# Results for crystals of space group P31m: mean nearest-neighbour distance, effective hole mass and effective electron mass

I ran r2SCAN calculations in the unnamed plane-wave code for 13 crystals of space group P31m, and the table gives the resulting mean nearest-neighbour distance, effective hole mass and effective electron mass.

| crystal | mean nearest-neighbour distance (Å) | hole mass (mₑ) | electron mass (mₑ) |
|---|---|---|---|
| Ga5InAs3P3 | 2.410 | 0.2 | 0.13 |
| Si9Ge2Sn | 2.389 | 0.2 | 0.28 |
| Sc3Al3In5BN12 | 1.928 | 0.9 | 0.20 |
| GaB5P6 | 2.002 | 0.3 | 0.30 |
| ScIn5N6 | 2.136 | 0.4 | 0.15 |
| ZnCd5SeS5 | 2.468 | 0.4 | 0.15 |
| Ga6PN5 | 1.984 | 0.4 | 0.17 |
| ZrTi2Zn3N6 | 1.990 | 0.5 | 3.19 |
| Sc3Al3Ga5BN12 | 1.874 | 0.8 | 0.28 |
| B6Sb5P | 2.133 | 0.3 | 0.29 |
| Al2Ga3InN6 | 1.930 | 0.5 | 0.22 |
| GaIn5As3P3 | 2.516 | 0.1 | 0.05 |
| Ga6P5N | 2.189 | 0.3 | 0.15 |

There is a general tendency for the effective hole mass to be smaller in crystals whose mean nearest-neighbour distance is larger, with some departures. Compare ZnCd5SeS5 with GaB5P6. The mean nearest-neighbour distance is 2.468 Å for ZnCd5SeS5 and 2.002 Å for GaB5P6, so it is larger for ZnCd5SeS5, yet the effective hole mass of ZnCd5SeS5, 0.4 mₑ, is larger than the 0.3 mₑ of GaB5P6. With mean nearest-neighbour distances of 1.928 Å and 1.930 Å, Sc3Al3In5BN12 and Al2Ga3InN6 hardly differ in this respect, whereas their effective hole masses of 0.9 mₑ and 0.5 mₑ do. Sc3Al3Ga5BN12 shows the smallest mean nearest-neighbour distance (1.874 Å), and GaIn5As3P3 the largest (2.516 Å).